Below are formation energies of 10 crystals of space group Pmc2_1. None of the values is measured. They were computed in GPAW 26.7.0 with r2SCAN. Unlike the other columns, the mean atomic mass is taken from the formula.

| crystal | mean atomic mass (u) | formation energy (eV/atom) |
|---|---|---|
| VMoGe4 | 72.9 | -0.132 |
| ZnCd3Se4 | 89.8 | -0.774 |
| PdIrSi2 | 88.7 | -0.651 |
| Pt2SiGe | 122.7 | -0.562 |
| ScNbB2 | 39.9 | -0.667 |
| TiPtGe2 | 97.1 | -0.476 |
| CoNiSi2 | 43.4 | -0.448 |
| CoPdSi2 | 55.4 | -0.462 |
| LiHS | 13.3 | -0.880 |
| CoPtSi2 | 77.5 | -0.573 |

The formation energy and the mean atomic mass show no clear relation in this table. No crystal here exceeds VMoGe4 in formation energy, at -0.132 eV/atom. None falls below LiHS, at -0.880 eV/atom.